Calculated band gap and effective electron mass of crystals that contain selenium

For 13 crystals that contain selenium, the table gives the band gap and effective electron mass as calculated with PBEsol in GPAW 26.7.0. The geometries come from an earlier relaxation with PBE. The mean atomic mass requires no calculation of the crystal. It follows from the formula alone.

```
crystal	mean atomic mass (u)	band gap (eV)	electron mass (mₑ)
Ge2Se3S (C2)	69.04	1.7	0.922
SrSnSe2 (Fd-3m)	91.07	1.4	0.247
Zn4TeSe2S (Aem2)	72.39	1.0	0.094
Mn2SeS (C222)	55.23	1.0	1.140
Li3PSe2S2 (Fmm2)	34.23	1.8	0.658
ZnCd2TeSe2 (Imm2)	95.96	0.3	0.047
Pb2SeS (P-4m2)	131.36	0.4	0.455
MgCd3Te2Se2 (P3m1)	96.83	0.3	0.063
Sc2SeO2 (I4/mmm)	40.18	1.1	2.844
BiSb3Te4Se2 (Pm)	124.26	0.4	0.121
Mg4Zn4Te7Se (Pm)	83.18	1.0	0.126
TeSeO6 (P2_1/c)	37.82	0.8	0.660
K8Te3Se (Pm-3m)	64.55	2.0	0.302
```

No crystal here exceeds Sc2SeO2 in effective electron mass, and none falls below ZnCd2TeSe2. The mean atomic mass and the effective electron mass mostly move in opposite directions: crystals with a higher mean atomic mass usually show a smaller effective electron mass. Pb2SeS and Zn4TeSe2S go against this tendency: Pb2SeS has the higher mean atomic mass of the two (131.36 u against 72.39 u), yet its effective electron mass, 0.455 mₑ, is larger than that of Zn4TeSe2S, 0.094 mₑ. The mean effective electron mass is 0.202 mₑ for the 7 crystals that contain tellurium and 1.044 mₑ for the others.